Comparison of volume per atom and density across elemental crystals

Listed below are the volume per atom and density of 7 elemental crystals. None of the values is taken from experiment: each was calculated with HSE06+D3, with VASP 6.6.1 used for the runs.

```
crystal  structure  volume per atom (Å³)  density (g/cm³)
Se             R-3                  29.6            4.425
Kr             hcp                  55.6            2.502
S              R-3                  26.0            2.045
S           P3_221                  26.8            1.983
O         P4_2/mnm                  19.1            1.391
N              P-1                  21.0            1.106
N             Pa-3                  21.3            1.091
```

At one end of the range lies Se, whose density of 4.425 g/cm³ is the highest in the table. At the other end lies N (Pa-3), with 1.091 g/cm³. A tendency can be seen in the table: where the volume per atom is larger, the density is usually higher too.

If N (Pa-3) is compared with O, the tendency is seen to be reversed. The volume per atom of N (Pa-3) (21.3 Å³) is larger than that of O (19.1 Å³), whereas its density (1.091 g/cm³) is lower than that of O (1.391 g/cm³). It is recalled that the density of a crystal is its mean atomic mass divided by its volume per atom. For masses in u and volumes in Å³, the result is multiplied by 1.6605 to give g/cm³.